**Summary of computed formation energy and density of states near the Fermi level for crystals that contain nitrogen**

For 21 crystals that contain nitrogen, the formation energy and density of states near the Fermi level were calculated with PBEsol using VASP 6.6.1. The results are given in the table below.

| crystal | structure | formation energy (eV/atom) | DOS within 0.2 eV of the Fermi level (states/eV per atom) |
|---|---|---|---|
| Pd4SnN4 | P-43m | 0.97 | 0.9 |
| ZnGeN2 | P-6m2 | 0.21 | 0.2 |
| YScB2N4 | P4/mmm | 0.06 | 0.3 |
| GaInN2 | P-6m2 | −0.02 | 0.0 |
| Hf2Ru3N5 | I4/mmm | −0.49 | 0.6 |
| BaNa2NCl | P4/mmm | −0.73 | 0.3 |
| ZrW2MoN4 | P2/m | −0.76 | 0.4 |
| Nb2MoCN2 | P-6m2 | −0.80 | 0.3 |
| NbN | wurtzite | −0.93 | 0.3 |
| Nb2CrN3 | I4/mmm | −0.99 | 0.5 |
| Ta2Nb2CrN5 | C2/m | −1.04 | 0.4 |
| Nb5CN4 | R-3m | −1.11 | 0.4 |
| V2N | P-31m | −1.14 | 0.5 |
| HfTaCN | P4/mmm | −1.28 | 0.3 |
| Ta2VN3 | Amm2 | −1.32 | 0.1 |
| ZrTa2Nb2N5 | R-3m | −1.32 | 0.4 |
| ZrHfCrN3 | P3m1 | −1.49 | 0.3 |
| Zr2TaN3 | I4/mmm | −1.66 | 0.4 |
| Zr3TiN4 | R-3m | −1.93 | 0.3 |
| ZrHf3N4 | P4/mmm | −1.97 | 0.3 |
| ZrHf4N5 | Immm | −1.98 | 0.3 |

The formation energy and the density of states near the Fermi level did not show any consistent trend with respect to each other in this set.